Mean nearest-neighbour distance and heat capacity at 300 K for a set of crystals that contain selenium: calculated values

Calculations with PET-OMAD-S in UPET were carried out for 9 crystals that contain selenium. The table gives the resulting mean nearest-neighbour distance and heat capacity at 300 K.

```
crystal            mean nearest-neighbour distance (Å)  isobaric heat capacity at 300 K (J/(K·mol of atoms))
MgZnSeS (P3m1)                                    2.42                                                  22.9
Zn4SeS3 (P-43m)                                   2.34                                                  22.9
IrSbSe (P2_13)                                    2.56                                                  23.7
HfSe (WC type)                                    2.69                                                  23.9
Zn4TeSe3 (P-43m)                                  2.48                                                  23.9
Sr4SeS3 (Pm-3m)                                   3.02                                                  24.3
Na8SeS3 (Pm-3m)                                   2.84                                                  24.6
LaYSe2 (P4/mmm)                                   2.93                                                  24.8
BaCu2Se2 (I4/mmm)                                 2.65                                                  26.0
```

At the two ends of the range in mean nearest-neighbour distance are Zn4SeS3, with 2.34 Å, and Sr4SeS3, with 3.02 Å. As a rule, the crystals whose heat capacity at 300 K is higher are also those whose mean nearest-neighbour distance is larger. The tendency is not without exceptions. The tendency does not hold for BaCu2Se2 and Sr4SeS3: with 26.0 J/(K·mol of atoms) the heat capacity at 300 K of BaCu2Se2 is higher than the 24.3 J/(K·mol of atoms) of Sr4SeS3, while the mean nearest-neighbour distance of BaCu2Se2, 2.65 Å, is smaller than that of Sr4SeS3, 3.02 Å.